Elastic constant C13, formation energy and density of crystals of space group I-4m2

Here are 8 crystals of space group I-4m2 with their elastic constant C13, formation energy and density. The values were calculated with MACE-MPA-0, using MACE.

```
crystal,C13 (GPa),formation energy (eV/atom),density (g/cm³)
ErTaO4,124.2,-3.421,7.70
LaTaSiGeO8,113.0,-2.733,6.00
ZrNiPtSi2,157.0,-0.871,8.99
YCoCuP2,60.9,-0.801,6.28
BaCoPdAs2,45.4,-0.621,6.91
Cd5TeSe2S2,37.9,-0.598,5.09
KFeNiAs2,31.6,-0.348,5.07
Cu2AgPt,117.3,-0.011,12.35
```

As a rough guide, the crystals whose density is higher are mostly also the ones whose elastic constant C13 is higher. Compare BaCoPdAs2 with LaTaSiGeO8: the density is 6.91 g/cm³ for BaCoPdAs2 and 6.00 g/cm³ for LaTaSiGeO8, so BaCoPdAs2 has the higher density. Even so, its elastic constant C13 of 45.4 GPa is lower than the 113.0 GPa of LaTaSiGeO8. Of the crystals in the table, ZrNiPtSi2 has the highest elastic constant C13 (157.0 GPa) and KFeNiAs2 the lowest elastic constant C13 (31.6 GPa).